**Computed density and lattice parameter c for crystals with the wurtzite structure**

The table that follows gathers 8 crystals with the wurtzite structure together with their density and lattice parameter c. The values are not measured but calculated, with TM as implemented in VASP. Unlike the other columns, the mean atomic mass requires no calculation of the kind described here, since it is fixed by the formula.

```
crystal  density (g/cm³)  c (Å)  mean atomic mass (u)
BeO                3.015   4.38                  12.5
MgTe               3.804   7.41                  76.0
InAs               5.608   7.05                  94.9
InSb               5.712   7.56                 118.3
BSb                6.239   6.06                  66.3
HgS                7.439   6.82                 116.3
HgTe               7.834   7.57                 164.1
HgSe               7.920   7.12                 139.8
```

A larger lattice parameter c goes, in most cases, with a higher mean atomic mass. A counterexample: MgTe (lattice parameter c 7.41 Å, mean atomic mass 76.0 u) and HgS (lattice parameter c 6.82 Å, mean atomic mass 116.3 u). The lattice parameter c of MgTe is larger, yet its mean atomic mass is lower. A steady rise of the lattice parameter c appears in the series HgS 6.82 Å, HgSe 7.12 Å, HgTe 7.57 Å, in which only one element changes, moving down a group.